# Computed density of states near the Fermi level and substitution energy of selected lead-doped crystals

The calculations used PBEsol as implemented in the unnamed code. They were carried out for 10 lead-doped crystals. The table gives the resulting density of states near the Fermi level and substitution energy.

\begin{tabular}{lrrrr}
\hline
crystal & crystal structure & defect & DOS within 0.4 eV of the Fermi level (states/eV per atom) & substitution energy (eV) \\
\hline
Mg3Sc & Cu3Au type & Pb-doped, cell of 32 atoms & 0.820 & -1.01 \\
WMo2 & C2/m & Pb-doped, cell of 36 atoms & 0.574 & 2.76 \\
InNi & P6/mmm & Pb-doped, cell of 36 atoms & 0.511 & 0.42 \\
Ni2Pt2SiGe3 & Pm & Pb-doped, cell of 32 atoms & 0.386 & 4.27 \\
Ca3Ga8 & Immm & Pb-doped, cell of 33 atoms & 0.325 & 0.71 \\
NiPdSiGe & Pm & Pb-doped, cell of 32 atoms & 0.301 & 1.33 \\
Al3Rh2Ru & P4/mmm & Pb-doped, cell of 24 atoms & 0.297 & 3.43 \\
Au6GeSn & Pmm2 & Pb-doped, cell of 32 atoms & 0.288 & 0.50 \\
Ga5Pd & I4/mcm & Pb-doped, cell of 24 atoms & 0.262 & 1.37 \\
Cu3AsS4 & Pmn2\_1 & Pb-doped, cell of 32 atoms & 0.247 & 0.85 \\
\hline
\end{tabular}

The substitution energies and the densities of states near the Fermi level of these crystals appear unrelated. The highest substitution energy in the table belongs to Pb-doped Ni2Pt2SiGe3, with 4.27 eV. The lowest belongs to Pb-doped Mg3Sc, with −1.01 eV.

All defects are taken as neutral. Atoms are exchanged with the pure elements.